Data set: density and transverse speed of sound of crystals that contain titanium

We calculate the density and transverse speed of sound of 7 crystals that contain titanium with PET-OMAD-S, running UPET, and collect the results in this table. The formula alone fixes the mean atomic mass, so this column is not a calculated result.

| crystal | density (g/cm³) | transverse speed of sound (km/s) | mean atomic mass (u) |
|---|---|---|---|
| TiBe (CsCl type) | 3.85 | 4.4 | 28 |
| TiNbCu4 (Amm2) | 8.29 | 2.2 | 66 |
| Ti2AlW (P4_2/mmc) | 8.16 | 2.8 | 77 |
| Ti2AlB6 (R-3m) | 4.12 | 7.0 | 21 |
| TiNb (CsCl type) | 6.97 | 0.5 | 70 |
| Hf3TiSi2C6 (P31m) | 7.57 | 2.7 | 59 |
| ScTi2B6 (R-3m) | 4.30 | 7.2 | 23 |

The table's highest transverse speed of sound belongs to ScTi2B6 (7.2 km/s), its lowest to TiNb (0.5 km/s). As a rule, though not without exceptions, the transverse speed of sound is lower where the mean atomic mass is higher. Compare Ti2AlW with TiNbCu4: Ti2AlW has a higher mean atomic mass (77 u against 66 u), and still its transverse speed of sound is higher (2.8 km/s against 2.2 km/s).